Calculated maximum gap near the Fermi level and maximum atomic spin moment of point defects in crystals that contain hafnium

For 14 point defects in crystals that contain hafnium, the maximum gap near the Fermi level and maximum atomic spin moment were calculated with mBJ in VASP 6.6.1, and the results are collected in the following table. The crystal structures had been relaxed beforehand with r2SCAN.

| crystal | crystal structure | defect | max. gap near the Fermi level (eV) | max. spin moment of an atom (μB) |
|---|---|---|---|---|
| Ba2HfTiO6 | Fm-3m | Fe-doped, cell of 40 atoms | 0.89 | 3.621 |
| Zr2HfTiO8 | I-42m | Zr vacancy, cell of 23 atoms | 1.26 | 0.756 |
| Mg4HfTiO8 | P222_1 | Mg vacancy (site 2 of 3), cell of 27 atoms | 1.40 | 0.759 |
| Hf3Si3N8 | C2 | N vacancy (site 3 of 4), cell of 27 atoms | 1.57 | 0.343 |
| ZrHfTi2O8 | Imm2 | 25% Al | 2.64 | 0.338 |
| HfO2 | P2_1/c | 25% Cd | 3.07 | 0.698 |
| HfTiO4 | P2_12_12 | Nb-doped, cell of 24 atoms | 3.22 | 0.549 |
| HfSnO4 | Pmn2_1 | 12.5% N | 3.58 | 0.597 |
| Hf2SiGeO8 | I-4 | Ta-doped, cell of 24 atoms | 3.77 | 0.845 |
| Hf3SnO8 | Immm | Al-doped, cell of 24 atoms | 3.92 | 0.352 |
| HfSiO4 | I4_1/amd | Na-doped, cell of 36 atoms | 4.15 | 0.483 |
| ZrHfO4 | Pban | Y-doped, cell of 24 atoms | 5.03 | 0.110 |
| Zr3HfO8 | P-4m2 | 8.33% Y | 5.06 | 0.091 |
| Sr2HfSnO6 | I4/m | In-doped, cell of 40 atoms | 5.22 | 0.174 |

The largest maximum gap near the Fermi level in the table is found for In-doped Sr2HfSnO6 (5.22 eV), and the smallest maximum gap near the Fermi level for Fe-doped Ba2HfTiO6 (0.89 eV). The maximum atomic spin moment and the maximum gap near the Fermi level are broadly related in the opposite sense, a larger maximum atomic spin moment usually going with a smaller maximum gap near the Fermi level.

An exception is provided by Ta-doped Hf2SiGeO8 and the N vacancy in Hf3Si3N8. The maximum atomic spin moment is larger for Ta-doped Hf2SiGeO8, at 0.845 μB compared with 0.343 μB, yet the maximum gap near the Fermi level of Ta-doped Hf2SiGeO8 is larger, at 3.77 eV compared with 1.57 eV. The mean maximum gap near the Fermi level is 1.88 eV among the 5 crystals that contain titanium and 3.93 eV among the remaining ones.